## A computational survey of band gap and volume per atom in crystals with the cubic perovskite structure

For 9 crystals with the cubic perovskite structure, the band gap and volume per atom were determined by calculation. The method was PBE and the code was ABINIT.

```
crystal	band gap (eV)	volume per atom (Å³)
SrHfO3	3.80	14.2
SrZrO3	3.33	14.6
LiTaO3	2.41	12.3
NaTaO3	2.35	12.5
SrTiO3	1.87	12.2
ZrSnO3	1.79	14.6
CsGeI3	0.66	43.6
MgMnO3	0.00	10.2
CsHgBr3	0.00	36.6
```

The largest volume per atom in the table belongs to CsGeI3 (43.6 Å³), and the smallest to MgMnO3 (10.2 Å³). The data provide no clear evidence of a correlation between the band gap and the volume per atom. No steady trend in the volume per atom is found for SrTiO3 12.2 Å³, SrZrO3 14.6 Å³, SrHfO3 14.2 Å³, whose members differ by one element from the same group. Band gaps calculated with PBE are generally smaller than the measured values.